### Electron affinity, minimum direct gap and ionisation energy of films with (001) faces

The table below lists the electron affinity, minimum direct gap and ionisation energy of 15 films with (001) faces, calculated with LAK in VASP. Structure relaxation had been done in advance, with PBEsol.

| crystal | crystal structure | film | electron affinity (eV) | minimum direct gap (eV) | ionisation energy (eV) |
|---|---|---|---|---|---|
| YInN2(001) | I4_1/amd | 9.3 Å | 3.468 | 0.63 | 3.8 |
| Sr3Cd2S5(001) | – | 15 Å, Cd at the surface | 5.200 | 1.56 | 6.3 |
| GeSnO4(001) | – | 8 Å, O at the surface | 6.074 | 1.60 | 7.7 |
| Ge2SnO6(001) | C2/c | 5.3 Å | 5.350 | 1.97 | 7.1 |
| ScAlN2(001) | I4_1/amd | 8.4 Å | 1.957 | 2.03 | 4.0 |
| CdS(001) | rock salt | 8.1 Å | 4.602 | 2.23 | 5.3 |
| BaO(001) | rock salt | 11.2 Å | 0.950 | 2.42 | 3.2 |
| GeO2(001) | P4_12_12 | 9.0 Å | 5.904 | 2.51 | 8.4 |
| KSbO2(001) | C2/c | 4.6 Å | 2.026 | 2.66 | 4.7 |
| CsSbO2(001) | C2/c | 9.4 Å | 1.779 | 2.78 | 4.6 |
| BiAsO4(001) | I4_1/a | 5.8 Å | 4.246 | 3.54 | 7.6 |
| LiAlO2(001) | P4_12_12 | 7.8 Å | 2.325 | 4.34 | 6.7 |
| SrCO3(001) | Pnma | 16.8 Å | 0.388 | 4.44 | 4.8 |
| ZrO2(001) | P4_2/mnm | 6.5 Å | 2.302 | 4.60 | 6.8 |
| LiI(001) | rock salt | 5.9 Å | 1.318 | 5.25 | 6.4 |

Crystals with a higher ionisation energy mostly had a larger electron affinity as well, though not in every case. Comparing LiI(001) with YInN2(001) gave an exception. LiI(001) had a higher ionisation energy, 6.4 eV against 3.8 eV, and still an electron affinity that was smaller, 1.318 eV against 3.468 eV. Sr3Cd2S5(001) and LiI(001) had nearly the same ionisation energy (6.3 eV and 6.4 eV) but clearly different electron affinities (5.200 eV and 1.318 eV).